Computed work function and density of states near the Fermi level for sheets that contain selenium

The following table gives the work function and density of states near the Fermi level of 6 sheets that contain selenium, as calculated with PBE in Quantum ESPRESSO. The crystal structures had been relaxed beforehand with PBE+D3(BJ).

```
crystal                              form  work function (eV)  DOS within 0.2 eV of the Fermi level (states/eV per atom)
HfSnSe4                          3 layers                 5.8                                                       0.23
GeSe2    turned 180°, Se over a deeper Se                 5.5                                                       0.26
TaSe2             turned 180°, Se over Ta                 5.4                                                       0.80
NbSbSe4                          2 layers                 5.3                                                       0.19
NbSe2                            2 layers                 5.0                                                       0.57
PtSe2                            5 layers                 4.8                                                       0.20
```

Within this set of crystals, the density of states near the Fermi level and the work function showed no clear connection. The density of states near the Fermi level ranged from 0.19 states/eV per atom for NbSbSe4 to 0.80 states/eV per atom for TaSe2.